**The band gap, mean nearest-neighbour distance and surface energy of films that contain cadmium**

We calculated the band gap, mean nearest-neighbour distance and surface energy of 13 films that contain cadmium. The calculations used PBEsol and were run in GPAW.

| crystal | crystal structure | film | band gap (eV) | mean nearest-neighbour distance (Å) | surface energy (J/m²) |
|---|---|---|---|---|---|
| CdO(001) | rock salt | 9.4 Å | 0.0 | 2.34 | 0.70 |
| CaLaCd2(110) | Heusler | 8.1 Å | 0.0 | 3.24 | 0.84 |
| CdSe(110) | rock salt | 6.0 Å | 0.0 | 2.76 | 0.68 |
| MnCdCoSi(110) | P4mm | 7.8 Å | 0.0 | 2.42 | 1.71 |
| LiCdAg2(110) | Heusler | 6.9 Å | 0.0 | 2.72 | 0.90 |
| MgCdSe2(11-20) | R-3m | 7.9 Å | 0.6 | 2.60 | 0.61 |
| CdHg2Te3(010) | Imm2 | 13.8 Å | 0.6 | 2.78 | 0.19 |
| ZnCdO2(11-20) | R3m | 6.7 Å | 0.9 | 1.95 | 0.76 |
| Cd3Se2S(010) | Imm2 | 6.4 Å | 1.6 | 2.53 | 0.38 |
| Cd3SeS2(110) | Cmc2_1 | 6.3 Å | 1.9 | 2.49 | 0.39 |
| Cd2PCl(11-20) | R3m | 4.3 Å | 2.0 | 2.45 | 0.20 |
| ZnCdSeS(11-20) | R3m | 4.1 Å | 2.2 | 2.33 | 0.35 |
| ZnCdSe2(010) | Cm | 4.1 Å | 2.4 | 2.42 | 0.28 |

The mean band gap is 1.9 eV for the 3 crystals that contain sulfur, and 0.7 eV for the others. Crystals with a larger band gap mostly have a lower surface energy. Cd3SeS2(110) and CdHg2Te3(010) go against this. Cd3SeS2(110) has a larger band gap (1.9 eV against 0.6 eV), yet its surface energy is higher (0.39 J/m² against 0.19 J/m²).